**On the elastic constant C11, Young's modulus and Poisson's ratio of crystals of space group P-4m2**

Collected below are the elastic constant C11, Young's modulus and Poisson's ratio of 8 crystals of space group P-4m2, obtained from HSE06 calculations carried out with VASP.

```
crystal	C11 (GPa)	Young's modulus (GPa)	Poisson's ratio
B2AsP	381	352.83	0.130
B2PN	547	526.43	0.137
B2SbAs	286	258.44	0.158
B2AsN	489	435.47	0.178
AlAgTe2	77	46.63	0.331
MgCdTe2	62	37.66	0.337
MgCdSe2	78	45.67	0.347
MgCdS2	93	53.65	0.350
```

Broadly speaking, Young's modulus and elastic constant C11 move together: the crystals whose Young's modulus is higher mostly show a higher elastic constant C11. The tendency is not without exceptions. Thus AlAgTe2 has a higher Young's modulus than MgCdSe2 (46.63 GPa against 45.67 GPa), yet its elastic constant C11 is lower: 77 GPa compared with 78 GPa. Averaged over the 4 crystals that contain boron, the elastic constant C11 is 426 GPa, whereas the others average 78 GPa. Replacing one element by the next member below it in the same group, as in MgCdS2 93 GPa, MgCdSe2 78 GPa, MgCdTe2 62 GPa, lowers the elastic constant C11 at every step.